## Calculated Grüneisen parameter, longitudinal speed of sound and Young's modulus of crystals of three elements

Listed here are 13 crystals of three elements with their Grüneisen parameter, longitudinal speed of sound and Young's modulus. The values were calculated with PBEsol, using VASP.

<table>
<tr><th>crystal</th><th>structure</th><th>Grüneisen parameter at 300 K</th><th>longitudinal speed of sound (km/s)</th><th>Young's modulus (GPa)</th></tr>
<tr><td>Zr3TaC4</td><td>Pm-3m</td><td>1.81</td><td>7.78</td><td>465.37</td></tr>
<tr><td>VAlFe2</td><td>Heusler</td><td>1.68</td><td>7.88</td><td>366.74</td></tr>
<tr><td>Al4Co3Os</td><td>Im-3m</td><td>1.71</td><td>6.83</td><td>328.33</td></tr>
<tr><td>WGe3O8</td><td>Immm</td><td>1.51</td><td>7.10</td><td>310.18</td></tr>
<tr><td>ScIn2N3</td><td>P-3m1</td><td>1.96</td><td>6.82</td><td>276.35</td></tr>
<tr><td>LuRu2Sn</td><td>Heusler</td><td>1.84</td><td>4.76</td><td>198.06</td></tr>
<tr><td>ScGa3N4</td><td>Cm</td><td>0.75</td><td>7.13</td><td>195.21</td></tr>
<tr><td>AlGa3P4</td><td>P-43m</td><td>0.64</td><td>6.44</td><td>128.14</td></tr>
<tr><td>AlGa3P4</td><td>P-4m2</td><td>0.65</td><td>6.44</td><td>127.94</td></tr>
<tr><td>Mg8SiGe3</td><td>Pm-3m</td><td>1.37</td><td>6.26</td><td>102.47</td></tr>
<tr><td>BaLiSb</td><td>P6_3/mmc</td><td>1.06</td><td>3.72</td><td>60.03</td></tr>
<tr><td>Mg3ZnSe4</td><td>P-43m</td><td>0.53</td><td>4.46</td><td>46.12</td></tr>
<tr><td>MgCdSe2</td><td>P3m1</td><td>0.37</td><td>3.92</td><td>39.59</td></tr>
</table>

Crystals with a higher Young's modulus tend to have a higher longitudinal speed of sound as well, although the relation is not strict. The tendency does not hold for LuRu2Sn and AlGa3P4 (P-4m2). With a Young's modulus of 198.06 GPa, LuRu2Sn exceeds AlGa3P4 (P-4m2) (127.94 GPa), while its longitudinal speed of sound of 4.76 km/s is lower than the 6.44 km/s of AlGa3P4 (P-4m2). Another exception concerns Al4Co3Os and ScGa3N4. Of the two, Al4Co3Os has the higher Young's modulus, 328.33 GPa as opposed to 195.21 GPa, whereas its longitudinal speed of sound is lower: 6.83 km/s for Al4Co3Os and 7.13 km/s for ScGa3N4. A mean longitudinal speed of sound of 4.88 km/s is found for the 3 crystals that contain magnesium, and one of 6.49 km/s for the remainder. LuRu2Sn and ScGa3N4 have almost the same Young's modulus (198.06 GPa and 195.21 GPa), but their longitudinal speeds of sound differ clearly: 4.76 km/s against 7.13 km/s. At one end of the range stands VAlFe2, with a longitudinal speed of sound of 7.88 km/s. At the other stands BaLiSb, with 3.72 km/s.